### Calculated mean nearest-neighbour distance and formation energy of crystals of space group P3m1

The following table summarizes the mean nearest-neighbour distance and formation energy of 17 crystals of space group P3m1, as calculated with SIESTA 5.4.2 at the LDA level. Whether all of these crystals can actually be prepared is not shown by calculations of this type, and some of them exist only as theoretical structures.

| crystal | mean nearest-neighbour distance (Å) | formation energy (eV/atom) |
|---|---|---|
| ZrSn2Te3SeS2 | 2.737 | -0.5990 |
| Hf4TiNbN6 | 2.195 | -2.2749 |
| Si5C | 2.118 | 0.2726 |
| NbW3Te3Se5 | 2.615 | -0.3927 |
| MgZn2CuO4 | 1.935 | -1.8406 |
| Ti2TeSeS2 | 2.491 | -1.1297 |
| Ga2Tl2TeSe3 | 2.616 | -0.2676 |
| GaInAsP | 2.422 | -0.2579 |
| Ni2Ru5Si2Ge2 | 2.440 | -0.2031 |
| AlGa3SbAs3 | 2.473 | -0.2518 |
| CdPbS2 | 2.580 | -0.5012 |
| Al2SbAs | 2.517 | -0.2826 |
| Si4Ge3Sn2C3 | 2.152 | 0.4399 |
| AlCuAg | 2.572 | -0.0234 |
| Nb2Mo2TeSe6S | 2.553 | -0.7961 |
| SiGe2C3 | 1.807 | 0.2816 |
| Mo4TeSe5S2 | 2.513 | -0.7275 |

The lowest formation energy is obtained for Hf4TiNbN6, with -2.2749 eV/atom, and the highest for Si4Ge3Sn2C3, with 0.4399 eV/atom. When the mean nearest-neighbour distance is compared with the formation energy, no clear pattern emerges. Averaged over the 3 crystals that contain carbon, the formation energy is 0.3314 eV/atom. For the rest of the table, the average is -0.6820 eV/atom.